Crystals of space group Imm2: calculated mean nearest-neighbour distance, formation energy and density

Calculations with PET-MAD-S 1.6 in UPET 0.3.1 supply the mean nearest-neighbour distance, formation energy and density of the 8 crystals of space group Imm2 gathered in the following table. Only the mean atomic mass was not calculated, since it follows directly from the formula.

```
crystal       mean nearest-neighbour distance (Å)  formation energy (eV/atom)  density (g/cm³)  mean atomic mass (u)
Nb2CS                                      2.3407                     -0.7961            7.053                  57.5
Pb5Te2Se2S                                 3.0798                     -0.5932            7.866                 148.1
Cd4HgTe4Se                                 2.7701                     -0.5254            6.055                 124.0
Ga5As3P2                                   2.3957                     -0.4678            4.853                  63.5
Al2Ga3Sb3As2                               2.5306                     -0.3207            4.873                  77.8
SrZn2Si2                                   2.6399                     -0.2692            4.808                  54.9
AlWMo2                                     2.6530                     -0.0906           10.754                 100.7
SiGe5                                      2.4211                      0.0019            4.834                  65.2
```

Across the table, the mean nearest-neighbour distance is largest for Pb5Te2Se2S (3.0798 Å) and smallest for Nb2CS (2.3407 Å). A larger mean nearest-neighbour distance is, for the most part, accompanied by a higher mean atomic mass. One exception is SrZn2Si2: its mean nearest-neighbour distance is larger than that of Ga5As3P2 (2.6399 Å against 2.3957 Å), yet its mean atomic mass, 54.9 u, is lower than that of Ga5As3P2, 63.5 u. For SrZn2Si2 and AlWMo2, the mean nearest-neighbour distance is close (2.6399 Å and 2.6530 Å), whereas the mean atomic mass is not (54.9 u and 100.7 u).